### Density, effective electron mass and Young's modulus of crystals that contain cadmium

In the table below, 13 crystals that contain cadmium are listed together with their density, effective electron mass and Young's modulus, which were calculated with PBE using the unnamed plane-wave code. The mean atomic mass is included for reference. It is obtained from the formula, not from the calculations.

| crystal | structure | mean atomic mass (u) | density (g/cm³) | electron mass (mₑ) | Young's modulus (GPa) |
|---|---|---|---|---|---|
| Cr3AlCd2S8 | R-3m | 47 | 4.01 | 0.323 | 87.60 |
| Mg2ZnCdO4 | Amm2 | 36 | 4.33 | 0.261 | 82.31 |
| Cr2CdS4 | spinel | 49 | 4.18 | 0.245 | 84.89 |
| Mg2Zn3CdO6 | P31m | 38 | 4.85 | 0.213 | 104.80 |
| Li2CdGeSe4 | I-42m | 64 | 4.24 | 0.174 | 37.98 |
| MgZnCd2O4 | Amm2 | 47 | 5.20 | 0.157 | 68.55 |
| Mg2Cd2TeSe3 | P3m1 | 80 | 4.41 | 0.120 | 38.38 |
| Cd6TeSe2S3 | Cm | 88 | 5.07 | 0.078 | 41.26 |
| Zn3CdTe2Se2 | Fmm2 | 90 | 5.36 | 0.070 | 54.87 |
| Zn3CdTe2Se2 | Cmm2 | 90 | 5.35 | 0.070 | 54.29 |
| Cd3TeSeS | Cm | 96 | 5.24 | 0.067 | 39.26 |
| ZnCd4Se5 | Imm2 | 91 | 5.32 | 0.058 | 45.02 |
| Zn4Cd3HgSe8 | R3m | 89 | 5.57 | 0.046 | 51.07 |

As a rule, the crystals with the larger effective electron mass are those with the lower density. An exception is found in Zn3CdTe2Se2 (Fmm2) and ZnCd4Se5: Zn3CdTe2Se2 (Fmm2) has the larger effective electron mass of the two (0.070 mₑ against 0.058 mₑ), yet its density is higher than that of ZnCd4Se5 (5.36 g/cm³ against 5.32 g/cm³). For the 8 crystals that contain selenium, the mean effective electron mass is 0.085 mₑ. For the remaining crystals it is 0.240 mₑ. The effective electron mass ranges from 0.046 mₑ for Zn4Cd3HgSe8 to 0.323 mₑ for Cr3AlCd2S8.

No statement on whether all of these crystals can be made follows from calculations of this kind, and some of them exist only on paper.